### Crystals of space group I4/mmm and their formation energy, volume per atom and density

Calculations with MACE at the MACE-MPA-0+D3(BJ) level have now been completed for 10 crystals of space group I4/mmm, and the table gives their formation energy, volume per atom and density. The mean atomic mass is not a calculated result but follows from the formula.

```
crystal   formation energy (eV/atom)  volume per atom (Å³)  density (g/cm³)  mean atomic mass (u)
Sr4Bi2O                       −1.589                  30.8            6.043                 112.1
Sr4As2O                       −1.715                  27.0            4.542                  73.8
Ba3In2O6                      −2.369                  17.7            6.288                  67.1
Ba3Sn2O7                      −2.542                  15.7            6.707                  63.5
Zr2HfO6                       −3.601                  11.1            7.610                  50.8
Ca4As2O                       −1.836                  22.4            3.458                  46.6
HfTi2O6                       −3.230                   9.7            7.024                  41.1
Li2PtH4                       −0.495                   9.2            5.469                  30.4
Li2PdH4                       −0.383                   9.0            3.292                  17.8
Li2NiH4                       −0.326                   7.8            2.325                  10.9
```

Where the density is higher, the formation energy is usually lower. For Sr4Bi2O and Ca4As2O, things go the other way: Sr4Bi2O leads in density with 6.043 g/cm³ against 3.458 g/cm³, but its formation energy is higher, at −1.589 eV/atom compared with −1.836 eV/atom.